Results for crystals that contain aluminium: Debye temperature, longitudinal speed of sound and mean nearest-neighbour distance

For this report I calculated the Debye temperature, longitudinal speed of sound and mean nearest-neighbour distance of 10 crystals that contain aluminium with PET-MAD-S 1.6, using UPET 0.3.1, and the results are collected in the table.

| crystal | structure | elastic Debye temperature (K) | longitudinal speed of sound (km/s) | mean nearest-neighbour distance (Å) |
|---|---|---|---|---|
| Al2GaN3 | P3m1 | 794.9 | 9.107 | 1.9043 |
| Al3GaF12 | Im-3m | 689.1 | 8.374 | 1.7995 |
| YAlGa2N4 | R3m | 641.2 | 7.709 | 2.1486 |
| AlB3SbP3 | Amm2 | 605.9 | 7.690 | 2.0844 |
| Al3Mo4 | P6/mmm | 549.8 | 6.894 | 2.5646 |
| ScAlCu2SeS3 | P1 | 284.8 | 5.140 | 2.3110 |
| Al2CuAg2 | Immm | 248.1 | 4.226 | 2.6485 |
| YAlIn2 | P4/mmm | 286.5 | 4.207 | 3.1532 |
| Th3AlGa2Rh3 | Amm2 | 234.9 | 3.928 | 2.7831 |
| AlGa2InBi2As2 | Pm | 229.7 | 3.757 | 2.5517 |

The mean nearest-neighbour distance ranges from 1.7995 Å for Al3GaF12 to 3.1532 Å for YAlIn2. Crystals with a higher longitudinal speed of sound mostly have a smaller mean nearest-neighbour distance, though this is a tendency and not a strict rule. I noticed at least one case that does not fit. With 4.226 km/s, the longitudinal speed of sound of Al2CuAg2 is higher than the 3.757 km/s of AlGa2InBi2As2, but the mean nearest-neighbour distance of Al2CuAg2 is larger, at 2.6485 Å against 2.5517 Å.